**The density and mean nearest-neighbour distance of crystals that contain tellurium**

The table below listed the density and mean nearest-neighbour distance of 11 crystals that contain tellurium, all calculated with r2SCAN+D4 in the unnamed code.

| crystal | structure | density (g/cm³) | mean nearest-neighbour distance (Å) |
|---|---|---|---|
| TeH8C13 | P2/c | 1.91 | 1.20 |
| ZnBe3TeSe2S | Cm | 4.50 | 2.24 |
| Ga2TeS2 | I4_1md | 4.32 | 2.34 |
| Zn4Cd4TeSe3S4 | Pm | 5.13 | 2.44 |
| CuAgAs2Te2 | Pmn2_1 | 6.04 | 2.49 |
| AlGa2Tl3TeSe5 | Cm | 6.24 | 2.51 |
| CdHgTeSe | R3m | 6.76 | 2.70 |
| As2Te3 | C2/m | 6.00 | 2.70 |
| MgZnCd2Te4 | Pm | 5.23 | 2.72 |
| InBiTe3 | C2/m | 7.00 | 2.99 |
| Bi2Te2S | R-3m | 7.28 | 3.02 |

The table showed a tendency for the mean nearest-neighbour distance to be larger in crystals whose density was higher. This did not hold for AlGa2Tl3TeSe5 and MgZnCd2Te4. Although the density was higher for AlGa2Tl3TeSe5 (6.24 g/cm³) than for MgZnCd2Te4 (5.23 g/cm³), the mean nearest-neighbour distance of AlGa2Tl3TeSe5 (2.51 Å) was smaller than that of MgZnCd2Te4 (2.72 Å). Reading down the column, we found the largest mean nearest-neighbour distance for Bi2Te2S (3.02 Å) and the smallest mean nearest-neighbour distance for TeH8C13 (1.20 Å).